In this section we turn to 7 films that contain germanium, whose mean nearest-neighbour distance and surface energy were calculated with PBEsol using Quantum ESPRESSO and are set out in the table below.

| crystal | crystal structure | film | mean nearest-neighbour distance (Å) | surface energy (J/m²) |
|---|---|---|---|---|
| GeSn4Te4Se(11-20) | R3m | 8.7 Å | 2.854 | 0.3 |
| TiGeO4(100) | Imm2 | 3.7 Å | 1.766 | 0.4 |
| Co2GeSeS2(001) | P2_1 | 5.5 Å | 2.189 | 0.9 |
| PtIrSiGe(100) | Pmn2_1 | 3.6 Å | 2.373 | 1.4 |
| MnAlGe(100) | P4/nmm | 3.9 Å | 2.498 | 1.6 |
| TiPtGe(110) | half-Heusler | 8.4 Å | 2.500 | 2.2 |
| NiRuGe2(010) | Pmc2_1 | 18.5 Å | 2.375 | 2.7 |

Among these crystals the mean nearest-neighbour distance is largest for GeSn4Te4Se(11-20), at 2.854 Å, and smallest for TiGeO4(100), at 1.766 Å. In this table the mean nearest-neighbour distance does not follow the surface energy in any evident manner.